The table collects HISS results from the unnamed code for the volume per atom and band gap of 13 crystals that contain yttrium.

```
crystal	structure	volume per atom (Å³)	band gap (eV)
YScO3	Pnma	12.12	7.31
Y2C	R-3m	23.05	0.00
Y3Zn2Ag	P4/mmm	23.45	0.00
LaYO3	C2/m	14.92	6.20
Y3InO	Pm-3m	21.64	0.00
Y3Zn2Pd	P4/mmm	22.58	0.00
Y3Zn2Au	P4/mmm	23.06	0.00
Y3Zn2Cu	P4/mmm	22.56	0.00
La3YO6	Cm	15.58	6.06
Y3Sb2S	P-3m1	26.59	0.00
LaY3O6	Cm	14.14	6.28
Y3ScO	Pm-3m	23.60	0.00
Y3N2	R-3m	18.31	0.00
```

Of all crystals listed, Y3Sb2S shows the largest volume per atom, at 26.59 Å³, while YScO3 shows the smallest, at 12.12 Å³. In most cases, the crystal with the larger band gap has the smaller volume per atom.